Table of effective hole mass and band gap for sheets that contain tellurium

Below you find the effective hole mass and band gap for 18 sheets that contain tellurium. The numbers are calculated values. We used rVV10 in the unnamed plane-wave code.

| crystal | form | hole mass (mₑ) | band gap (eV) |
|---|---|---|---|
| ThTe3 | 2 layers | 0.92 | 0.456 |
| ScSbTe2Se | single layer | 0.20 | 0.896 |
| MoTe2 | 3 layers | 1.61 | 0.809 |
| InGeTe3 | 2 layers | 0.23 | 0.472 |
| WMoTe4 | single layer | 0.55 | 1.023 |
| Bi2Te3 | single layer | 0.55 | 0.813 |
| BiSbTeSe2 | single layer | 0.51 | 0.795 |
| ScInTe3 | single layer | 0.22 | 0.423 |
| PbAs2Te2Se2 | single layer | 0.21 | 0.594 |
| TiGeTe6 | 2 layers | 0.16 | 0.308 |
| GeBiTe3 | single layer | 0.76 | 0.897 |
| MoTeS | 3 layers | 2.06 | 0.438 |
| Bi3SbTe6 | 3 layers | 1.35 | 0.376 |
| ScBiSb2Te6 | single layer | 0.83 | 0.901 |
| SiBiTe3 | 3 layers | 0.55 | 0.753 |
| Bi3SbTe5Se | 2 layers | 0.22 | 0.422 |
| CoMoTeO6 | single layer | 8.30 | 0.643 |
| WTe2 | 2 layers | 0.42 | 0.970 |

Of all crystals here, CoMoTeO6 has the largest effective hole mass: 8.30 mₑ. TiGeTe6 has the smallest effective hole mass: 0.16 mₑ. Sort the crystals by the effective hole mass, and the band gap shows no clear pattern.